Below are calculated degree of spin polarisation near the Fermi level and mean nearest-neighbour distance for 7 crystals that contain tungsten. The calculations used PBEsol and ran in VASP 6.6.1. The mean atomic mass is not a calculated result. It follows directly from each formula.

```
crystal           degree of spin polarisation (%)  mean atomic mass (u)  mean nearest-neighbour distance (Å)
MnW (Cmmm)                                     38                   119                                2.551
Co2W (I4/mmm)                                  39                   101                                2.495
Co2W (P-3m1)                                   40                   101                                2.495
Al5NiW2 (P4/mmm)                               15                    70                                2.646
MnWB2 (Amm2)                                   10                    65                                2.028
Sr2CrWO6 (Fm-3m)                              100                    51                                2.108
MnWB8 (P2/m)                                   17                    33                                1.823
```

The degree of spin polarisation near the Fermi level ranges from 10 % for MnWB2 up to 100 % for Sr2CrWO6. Knowing the degree of spin polarisation near the Fermi level of a crystal in this table tells you little about its mean atomic mass. 3 crystals in the table contain manganese. Their mean degree of spin polarisation near the Fermi level is 22 %. For the rest, it is 48 %.